Listed below are the mean nearest-neighbour distance and density of 14 crystals that contain nickel, as calculated with LDA in VASP. Keep in mind that the mean atomic mass comes from the chemical formula, not from the calculations.

| crystal | structure | mean nearest-neighbour distance (Å) | mean atomic mass (u) | density (g/cm³) |
|---|---|---|---|---|
| Na2NiAs2 | Cmcm | 2.5825 | 51 | 4.4 |
| CoNi3Si8 | P4/mmm | 2.2936 | 38 | 5.0 |
| Co4NiCuS8 | F-43m | 2.1702 | 44 | 5.3 |
| Al2NiAg | Heusler | 2.5907 | 55 | 6.8 |
| TiNi2B | Heusler | 2.3501 | 44 | 7.3 |
| HfTiNi2O6 | R3 | 1.9414 | 44 | 7.3 |
| AlNi6Si | P4/mmm | 2.4202 | 51 | 8.2 |
| In3Ni2Ag | Cmmm | 2.6155 | 95 | 8.9 |
| CoNi3Cu2Sn6 | P-3m1 | 2.5205 | 90 | 8.9 |
| Ni2Cu5 | R-3m | 2.4552 | 62 | 9.7 |
| NiPdSn | I4/mmm | 2.6218 | 95 | 10.2 |
| Fe2Ni2Pd5Si | P4/mmm | 2.5531 | 79 | 10.3 |
| NiRu2 | CdI2 type | 2.5683 | 87 | 11.7 |
| Fe3Ni3Pt2 | P4mm | 2.5111 | 92 | 13.1 |

Looking at the mean nearest-neighbour distance column, the values range from 1.9414 Å for HfTiNi2O6 up to 2.6218 Å for NiPdSn. In most cases, the crystal with the higher mean atomic mass also has the larger mean nearest-neighbour distance. Fe3Ni3Pt2 and Al2NiAg go against this tendency. With a mean atomic mass of 92 u, Fe3Ni3Pt2 is above Al2NiAg (55 u), while the mean nearest-neighbour distance of Fe3Ni3Pt2, 2.5111 Å, is smaller than that of Al2NiAg, 2.5907 Å.